**Iodine vacancies in crystals that contain iodine: defect formation energy, maximum shift of a host atom and outward shift of the neighbours**

This table gathers 7 iodine vacancies in crystals that contain iodine and gives the defect formation energy, maximum shift of a host atom and outward shift of the neighbours of each, as PET-OMat-S+D3(BJ) predicts them in UPET 0.3.1.

```json
[
  {"crystal": "BiI", "crystal structure": "C2/m", "defect": "I vacancy (site 2 of 2), cell of 23 atoms", "defect formation energy (eV)": 1.05, "max. shift of a host atom (Å)": 0.5, "mean outward shift of neighbours (Å)": -0.416},
  {"crystal": "SbSeI", "crystal structure": "Pnma", "defect": "I vacancy, cell of 23 atoms", "defect formation energy (eV)": 2.02, "max. shift of a host atom (Å)": 0.1, "mean outward shift of neighbours (Å)": 0.102},
  {"crystal": "MgHgI4", "crystal structure": "P2_1/m", "defect": "I vacancy (site 3 of 4), cell of 23 atoms", "defect formation energy (eV)": 2.21, "max. shift of a host atom (Å)": 2.1, "mean outward shift of neighbours (Å)": 1.556},
  {"crystal": "CdPbI4", "crystal structure": "R-3m", "defect": "I vacancy (next to 3 Cd), cell of 23 atoms", "defect formation energy (eV)": 2.67, "max. shift of a host atom (Å)": 0.3, "mean outward shift of neighbours (Å)": 0.264},
  {"crystal": "MgScSe2I", "crystal structure": "I-4m2", "defect": "I vacancy, cell of 24 atoms", "defect formation energy (eV)": 2.89, "max. shift of a host atom (Å)": 0.3, "mean outward shift of neighbours (Å)": 0.276},
  {"crystal": "CuI", "crystal structure": "zinc blende", "defect": "I vacancy, cell of 31 atoms", "defect formation energy (eV)": 3.00, "max. shift of a host atom (Å)": 2.3, "mean outward shift of neighbours (Å)": 2.341},
  {"crystal": "CaMg2I6", "crystal structure": "–", "defect": "I vacancy (next to 3 Mg), sheet, cell of 26 atoms", "defect formation energy (eV)": 3.12, "max. shift of a host atom (Å)": 0.3, "mean outward shift of neighbours (Å)": 0.313}
]
```

Between the I vacancy in BiI, at −0.416 Å, and the I vacancy in CuI, at 2.341 Å, lie the outward shifts of the neighbours of all the other crystals. Crystals with a larger outward shift of the neighbours mostly have a higher defect formation energy as well. Compare the I vacancy in MgHgI4 with the I vacancy in MgScSe2I. The outward shift of the neighbours is larger for the I vacancy in MgHgI4, 1.556 Å against 0.276 Å, and still the defect formation energy of the I vacancy in MgHgI4 is lower: 2.21 eV against 2.89 eV.

All defects here carry no charge, and their energies assume that atoms are exchanged with the pure elements.